This table holds volume per atom, minimum direct gap and effective electron mass for 7 crystals of space group R-3m, all calculated in GPAW 26.7.0 at the WC level.

| crystal | volume per atom (Å³) | minimum direct gap (eV) | electron mass (mₑ) |
|---|---|---|---|
| RbBiTe2 | 37.723 | 1.2 | 0.136 |
| YAlN2 | 11.286 | 2.1 | 0.311 |
| GaAgO2 | 12.115 | 1.8 | 0.314 |
| YGaN2 | 11.826 | 1.9 | 0.400 |
| KLuS2 | 23.978 | 3.0 | 0.496 |
| LuAgS2 | 19.806 | 2.1 | 0.566 |
| NaN3 | 14.608 | 4.5 | 1.479 |

Minimum direct gap ranges from 1.2 eV for RbBiTe2 to 4.5 eV for NaN3. A larger effective electron mass generally goes with a larger minimum direct gap, though not in every case. Compare YGaN2 and YAlN2: effective electron mass is 0.400 mₑ and 0.311 mₑ, minimum direct gap is 1.9 eV and 2.1 eV. So YGaN2 has the larger effective electron mass but the smaller minimum direct gap.